Results for crystals that contain tellurium: band gaps

Using GPAW 26.7.0, the band gaps of 14 crystals that contain tellurium were calculated with HSE06@PBE. The results are tabulated below. The geometries used here were obtained from an earlier relaxation with PBE+D3(BJ). No calculation is involved in the mean atomic mass, which is fixed by the formula.

```
crystal,structure,band gap (eV),mean atomic mass (u)
Al6TeSe2S3,Cm,1.933,45.3
Na4SrTe2F2,P4/mmm,1.404,52.5
AlPTe2S2,C2,1.206,62.9
Al2TeSe,Cm,1.523,65.1
ZnBeTeSe,Pmm2,2.170,70.2
Ga2In2TeS3,Cm,1.338,74.1
AlGaTe2,P3m1,0.921,88.0
Sb8Te4SeS7,Pm,0.805,89.4
YBiTeO2,I4mm,1.573,91.5
AlGaIn2Te2Se2,Pm,0.841,92.4
In4TeSe2S,Cm,0.820,97.1
In3TeSeS,Cm,0.836,97.2
As2Te3,C2/m,0.491,106.5
Hf3TeSe5,R3,0.778,117.5
```

Where the mean atomic mass is higher, the band gap is usually smaller. An exception is seen for YBiTeO2 and AlPTe2S2: YBiTeO2 has the higher mean atomic mass of the two (91.5 u against 62.9 u), yet its band gap is larger (1.573 eV against 1.206 eV). Against the tendency as well, a band gap of 2.170 eV is computed for ZnBeTeSe, which is larger than the 1.404 eV of Na4SrTe2F2, although the mean atomic mass of ZnBeTeSe (70.2 u) is higher than that of Na4SrTe2F2 (52.5 u). The crystals YBiTeO2 and AlGaIn2Te2Se2 have nearly the same mean atomic mass (91.5 u and 92.4 u) but clearly different values of band gap (1.573 eV and 0.841 eV). The band gap ranges from 0.491 eV for As2Te3 to 2.170 eV for ZnBeTeSe.